## Calculated band gap and mean nearest-neighbour distance for films with (11-20) faces that contain tellurium

We used VASP 6.6.1 with PBE to calculate the band gap and mean nearest-neighbour distance of 18 films with (11-20) faces that contain tellurium, and the table summarizes what came out.

```
crystal	crystal structure	film	band gap (eV)	mean nearest-neighbour distance (Å)
NiTe2(11-20)	CdI2 type	9.7 Å	0.00	2.51
PdTeSe(11-20)	P3m1	9.9 Å	0.00	2.53
Sn3TeSe2(11-20)	P-3m1	6.5 Å	0.00	2.94
Fe2TeSe(11-20)	P-6m2	8.0 Å	0.00	2.49
Ge2SnTe3(11-20)	–	13 Å, Sn at the surface	0.20	2.88
InCuTe2(11-20)	P3m1	8.8 Å	0.27	2.62
Hg3TeSeS(11-20)	P3m1	6.7 Å	0.73	2.63
HgCdTe2(11-20)	R3m	7.1 Å	0.99	2.82
ZnCd3HgTe5(11-20)	R3m	9.2 Å	1.20	2.77
Mg2ZnHgTe4(11-20)	R3m	11.4 Å	1.36	2.74
Cd3Te2Se(11-20)	P3m1	6.9 Å	1.42	2.73
Cd2TeSe(11-20)	P3m1	9.1 Å	1.47	2.69
ZnCdTe2(11-20)	R3m	9.0 Å	1.52	2.69
CdTe(11-20)	wurtzite	9.4 Å	1.57	2.81
ZnCdTeSe(11-20)	P3m1	6.5 Å	1.76	2.54
BeTe(11-20)	wurtzite	8.0 Å	2.44	2.39
MgTe(11-20)	wurtzite	9.2 Å	2.66	2.76
MgZnTe2(11-20)	P3m1	4.5 Å	2.75	2.66
```

Within this table, the mean nearest-neighbour distance and the band gap show no clear relation to each other. At one end of the range sits Sn3TeSe2(11-20), whose mean nearest-neighbour distance is 2.94 Å, and at the other end sits BeTe(11-20), with 2.39 Å. Mg2ZnHgTe4(11-20) and MgTe(11-20) have nearly the same mean nearest-neighbour distance (2.74 Å and 2.76 Å), yet their band gap differs clearly, 1.36 eV against 2.66 eV.